Calculated effective electron mass, lattice parameter a and band gap of crystals of space group F-43m that contain hydrogen

The effective electron mass, lattice parameter a and band gap of 10 crystals of space group F-43m that contain hydrogen in this table come from PBEsol calculations in VASP.

```
crystal    electron mass (mₑ)   a (Å)  band gap (eV)
MgZnFeH6                  0.9  6.2429            1.9
CaMgFeH6                  0.9  6.6418            1.5
MgFePbH6                  0.8  6.8943            0.6
SrMgFeH6                  0.9  6.8993            1.4
SrCaOsH6                  0.7  7.3674            2.5
CsKNaAlH6                 0.4  8.2705            2.1
CsNaMnH6                  2.7  8.2806            2.2
CsKMnH6                   3.0  8.5191            2.3
CsRbMnH6                  2.9  8.6462            2.3
CsKB6H6                   0.9  9.1348            4.5
```

The lattice parameter a is largest for CsKB6H6, at 9.1348 Å, and smallest for MgZnFeH6, at 6.2429 Å. A larger lattice parameter a is mostly found in crystals whose band gap is larger. An exception: MgZnFeH6 has a larger band gap than MgFePbH6 (1.9 eV against 0.6 eV), while its lattice parameter a is smaller (6.2429 Å against 6.8943 Å). 5 crystals here contain caesium. Their lattice parameter a averages 8.5702 Å, against 6.8091 Å for the others.